For 6 crystals that contain rhodium, we calculated elastic constant C44 and density of states near the Fermi level with PBEsol as implemented in CP2K, and the results are collected below. The formula alone gives the mean atomic mass, so that column does not depend on the calculations.

```
crystal	C44 (GPa)	DOS within 0.2 eV of the Fermi level (states/eV per atom)	mean atomic mass (u)
LaRh3B (Pm-3m)	59	0.7	91.7
Rh2As (antifluorite)	59	0.4	93.6
RhRu3 (P-6m2)	160	0.8	101.5
Rh2Sb (antifluorite)	47	0.4	109.2
RhSn2 (fluorite)	25	0.5	113.4
RhTe (NiAs type)	35	0.7	115.3
```

If you compare crystals two at a time, the one with the higher elastic constant C44 mostly has the lower mean atomic mass. The tendency does not hold for RhRu3 and LaRh3B. The elastic constant C44 is 160 GPa for RhRu3 and 59 GPa for LaRh3B, while the mean atomic mass is 101.5 u and 91.7 u respectively, so the mean atomic mass of RhRu3 is higher. Of all entries, RhRu3 has the highest elastic constant C44, at 160 GPa, and RhSn2 the lowest, at 25 GPa.